## Computed surface energy, work function and mean nearest-neighbour distance across films with (0001) faces

For 16 films with (0001) faces, we calculated the surface energy, work function and mean nearest-neighbour distance with PBE as implemented in VASP 6.6.1.

```json
[
  {"crystal": "Zr3N2(0001)", "crystal structure": "R-3c", "film": "7.9 Å", "surface energy (J/m²)": 2.3, "work function (eV)": 4.37, "mean nearest-neighbour distance (Å)": 2.156},
  {"crystal": "Tc(0001)", "crystal structure": "hcp", "film": "13.2 Å", "surface energy (J/m²)": 2.2, "work function (eV)": 4.64, "mean nearest-neighbour distance (Å)": 2.606},
  {"crystal": "Fe2Ni(0001)", "crystal structure": "P-3m1", "film": "12.3 Å", "surface energy (J/m²)": 2.2, "work function (eV)": 4.00, "mean nearest-neighbour distance (Å)": 2.407},
  {"crystal": "MoSi2(0001)", "crystal structure": "P6_222", "film": "11.0 Å", "surface energy (J/m²)": 2.0, "work function (eV)": 4.19, "mean nearest-neighbour distance (Å)": 2.509},
  {"crystal": "Rh(0001)", "crystal structure": "hcp", "film": "13.2 Å", "surface energy (J/m²)": 2.0, "work function (eV)": 5.22, "mean nearest-neighbour distance (Å)": 2.677},
  {"crystal": "Hf(0001)", "crystal structure": "hcp", "film": "22.7 Å", "surface energy (J/m²)": 1.7, "work function (eV)": 4.37, "mean nearest-neighbour distance (Å)": 3.063},
  {"crystal": "NbC(0001)", "crystal structure": "P6_3/mmc", "film": "6.7 Å", "surface energy (J/m²)": 1.6, "work function (eV)": 3.51, "mean nearest-neighbour distance (Å)": 2.120},
  {"crystal": "Pt2Rh(0001)", "crystal structure": "CdI2 type", "film": "6.8 Å", "surface energy (J/m²)": 1.4, "work function (eV)": 5.61, "mean nearest-neighbour distance (Å)": 2.742},
  {"crystal": "Sc(0001)", "crystal structure": "hcp", "film": "10.3 Å", "surface energy (J/m²)": 1.3, "work function (eV)": 3.45, "mean nearest-neighbour distance (Å)": 3.155},
  {"crystal": "Hf3Sb(0001)", "crystal structure": "P6_3/mmc", "film": "5.2 Å", "surface energy (J/m²)": 1.2, "work function (eV)": 4.01, "mean nearest-neighbour distance (Å)": 2.996},
  {"crystal": "Mg3Au(0001)", "crystal structure": "P6_3/mmc", "film": "17.1 Å", "surface energy (J/m²)": 0.9, "work function (eV)": 3.30, "mean nearest-neighbour distance (Å)": 2.767},
  {"crystal": "LiZn3(0001)", "crystal structure": "P6_3/mmc", "film": "8.7 Å", "surface energy (J/m²)": 0.7, "work function (eV)": 4.11, "mean nearest-neighbour distance (Å)": 2.727},
  {"crystal": "TlMo3Te3(0001)", "crystal structure": "P6_3/m", "film": "6.9 Å", "surface energy (J/m²)": 0.7, "work function (eV)": 4.31, "mean nearest-neighbour distance (Å)": 2.799},
  {"crystal": "MgCd3(0001)", "crystal structure": "P6_3/mmc", "film": "5.1 Å", "surface energy (J/m²)": 0.4, "work function (eV)": 3.85, "mean nearest-neighbour distance (Å)": 3.124},
  {"crystal": "In(0001)", "crystal structure": "P6_3/mmc", "film": "5.5 Å", "surface energy (J/m²)": 0.3, "work function (eV)": 3.94, "mean nearest-neighbour distance (Å)": 3.383},
  {"crystal": "Te(0001)", "crystal structure": "P3_221", "film": "9.9 Å", "surface energy (J/m²)": 0.3, "work function (eV)": 4.48, "mean nearest-neighbour distance (Å)": 2.817}
]
```

Across the table, the mean nearest-neighbour distance spans from 2.120 Å for NbC(0001) up to 3.383 Å for In(0001). Crystals with a higher surface energy tend to have a smaller mean nearest-neighbour distance. A departure from this pattern appears for Hf(0001) and LiZn3(0001). The surface energy is higher for Hf(0001) (1.7 J/m²) than for LiZn3(0001) (0.7 J/m²), yet the mean nearest-neighbour distance is larger for Hf(0001) (3.063 Å) than for LiZn3(0001) (2.727 Å).